Below are formation energy, band gap and lattice parameter a of 9 crystals with the half-Heusler structure, calculated with optB88-vdW using SIESTA. The column of mean atomic mass is taken from the formulas alone.

| crystal | formation energy (eV/atom) | band gap (eV) | mean atomic mass (u) | a (Å) |
|---|---|---|---|---|
| LuCdSn | −0.112 | 0.00 | 135.36 | 6.874 |
| LuHgSn | −0.310 | 0.00 | 164.76 | 6.853 |
| LuAuSn | −0.741 | 0.00 | 163.55 | 6.658 |
| ScRhS | −1.198 | 0.00 | 59.98 | 5.953 |
| ScRhSe | −1.073 | 0.00 | 75.61 | 6.127 |
| ScRhTe | −1.044 | 0.42 | 91.82 | 6.347 |
| NaSrAs | −1.009 | 1.34 | 61.84 | 7.180 |
| NaSrSb | −0.908 | 1.63 | 77.46 | 7.597 |
| NaSrP | −0.960 | 1.64 | 47.19 | 7.024 |

Lattice parameter a ranges from 5.953 Å for ScRhS up to 7.597 Å for NaSrSb. Crystals with a larger band gap mostly have a larger lattice parameter a as well. Compare ScRhTe with LuCdSn. ScRhTe has the larger band gap, 0.42 eV against 0.00 eV, and still its lattice parameter a of 6.347 Å is smaller than the 6.874 Å of LuCdSn. Split by whether they contain scandium, the crystals differ in mean lattice parameter a: 6.142 Å for those 3, 7.031 Å for the others. Along the series ScRhS 5.953 Å, ScRhSe 6.127 Å, ScRhTe 6.347 Å, where one element moves down its group, the lattice parameter a rises at each step.